SevenNet-0 calculations in SevenNet 0.13.0 gave the Debye temperature and volume per atom listed here for 8 crystals that contain manganese.

| crystal | structure | elastic Debye temperature (K) | volume per atom (Å³) |
|---|---|---|---|
| MnCo3B4 | Pm | 597.5 | 7.9 |
| Ti3Mn4Mo | Fmmm | 408.0 | 13.3 |
| MnCoAs2P2 | P2/m | 370.6 | 14.4 |
| Mn3CdGe2 | P6/mmm | 313.0 | 16.5 |
| MnCoNiPd | Pmm2 | 307.2 | 12.6 |
| MnCdSe2 | I4_1/amd | 259.6 | 21.9 |
| Mn2Fe2Co3Pt7 | P4mm | 250.8 | 13.8 |
| CaMnS2 | R3m | 248.4 | 26.6 |

MnCo3B4 has the highest Debye temperature in the table, 597.5 K, and CaMnS2 the lowest, 248.4 K. Broadly, volume per atom and Debye temperature run opposite, so a larger volume per atom usually means a lower Debye temperature. The trend fails for MnCoAs2P2 against MnCoNiPd. With the larger volume per atom (14.4 Å³ against 12.6 Å³), MnCoAs2P2 has the higher Debye temperature (370.6 K against 307.2 K).